The minimum direct gaps given here for 9 crystals of space group Fm-3m are computed values. They come from LDA calculations carried out with FLEUR MaX-R8.1. All calculations start from structures that r2SCAN had already relaxed. The column for mean atomic mass needs no calculation. The formula of each crystal determines it.

```json
[
  {"crystal": "Cs2ZrBr6", "minimum direct gap (eV)": 2.68, "mean atomic mass (u)": 93},
  {"crystal": "Cs2PtBr6", "minimum direct gap (eV)": 1.24, "mean atomic mass (u)": 104},
  {"crystal": "MgPb2TeO6", "minimum direct gap (eV)": 2.56, "mean atomic mass (u)": 66},
  {"crystal": "Ba2ZrHfO6", "minimum direct gap (eV)": 3.28, "mean atomic mass (u)": 64},
  {"crystal": "Sr2LaNbO6", "minimum direct gap (eV)": 3.06, "mean atomic mass (u)": 50},
  {"crystal": "Cs2KInI6", "minimum direct gap (eV)": 1.10, "mean atomic mass (u)": 118},
  {"crystal": "Cs2AgSbI6", "minimum direct gap (eV)": 1.26, "mean atomic mass (u)": 126},
  {"crystal": "ZrSnPb2O6", "minimum direct gap (eV)": 2.45, "mean atomic mass (u)": 72},
  {"crystal": "CaPbF6", "minimum direct gap (eV)": 3.59, "mean atomic mass (u)": 45}
]
```

Crystals with a higher mean atomic mass tend to have a smaller minimum direct gap. The trend is not strict. An example against the trend is Cs2ZrBr6. Its mean atomic mass of 93 u exceeds the 66 u of MgPb2TeO6. Its minimum direct gap of 2.68 eV is nonetheless larger than that of MgPb2TeO6, which is 2.56 eV. The minimum direct gap of CaPbF6 is the largest in this set, at 3.59 eV. At the other end, Cs2KInI6 has a minimum direct gap of 1.10 eV. The 4 crystals that contain caesium have a mean minimum direct gap of 1.57 eV. For the others, the mean is 2.99 eV.